### Results for crystals that contain cobalt: elastic constant C44, elastic constant C11 and minimum optical phonon frequency

For 12 crystals that contain cobalt, the elastic constant C44, elastic constant C11 and minimum optical phonon frequency come from calculations with PET-OMat-S in UPET. The table collects them.

| crystal | C44 (GPa) | C11 (GPa) | min. optical phonon at Γ (cm⁻¹) |
|---|---|---|---|
| La3Co2 (R-3) | 11 | 39 | 33.18 |
| CoCu2 (fluorite) | 15 | 117 | 169.20 |
| MnCoAgGe (F-43m) | 26 | 86 | 104.64 |
| Co3Ni2Cu3 (P-6m2) | 27 | 235 | −71.96 |
| Co2NiTe4 (spinel) | 28 | 136 | 82.94 |
| Al6CoCuMo (I4mm) | 46 | 124 | 101.18 |
| FeCoPt2 (F-43m) | 52 | 115 | 106.06 |
| CdFe2Co4Si (R-3m) | 72 | 307 | 128.03 |
| Co3NiSi3Ge (R3) | 83 | 320 | 156.52 |
| NbGaCo2 (P4/mmm) | 97 | 266 | 142.31 |
| TiNb3Co8 (P-4m2) | 124 | 353 | 24.25 |
| Co3NiPt4 (Im-3m) | 127 | 102 | −107.63 |

At the top of the range in minimum optical phonon frequency is CoCu2, with 169.20 cm⁻¹. At the bottom is Co3NiPt4, with −107.63 cm⁻¹. The data give no clear trend between the elastic constant C11 and the minimum optical phonon frequency. The mean minimum optical phonon frequency is 14.97 cm⁻¹ for the 4 crystals that contain nickel, and 101.11 cm⁻¹ for the others. Imaginary phonon frequencies are shown in the table with a negative sign. Any such value means that this form of the structure is not stable.